## Computed values of mean nearest-neighbour distance and surface energy in films that contain iron

UPET was used with PET-OMat-S to calculate mean nearest-neighbour distance and surface energy. The calculations cover 10 films that contain iron. The table below gives the results.

```
crystal	crystal structure	film	mean nearest-neighbour distance (Å)	surface energy (J/m²)
Fe4Co(110)	I4/m	9.0 Å	2.4312	2.587
CrFeBP(100)	Pmn2_1	5.1 Å	2.1239	1.719
FeNi5(110)	Pmmm	4.0 Å	2.4180	2.009
TiFe2Mo(110)	P4/mmm	8.3 Å	2.4893	2.346
FeNi2(001)	I4/mmm	5.3 Å	2.4653	2.300
FeRh(110)	CsCl type	10.5 Å	2.5625	1.917
FeNi3B2(110)	Fmm2	7.2 Å	2.0234	2.321
FeCoPt2(110)	Pmmm	4.4 Å	2.5724	1.638
FeP2(010)	Pnnm	8.5 Å	2.2101	1.663
FeNi(11-20)	WC type	4.9 Å	2.4165	2.395
```

The mean nearest-neighbour distance is largest for FeCoPt2(110) (2.5724 Å) and smallest for FeNi3B2(110) (2.0234 Å). The surface energy does not follow the mean nearest-neighbour distance in any clear way here. The mean nearest-neighbour distance is almost equal for Fe4Co(110) (2.4312 Å) and FeNi5(110) (2.4180 Å). The surface energy, however, is 2.587 J/m² for the first and 2.009 J/m² for the second.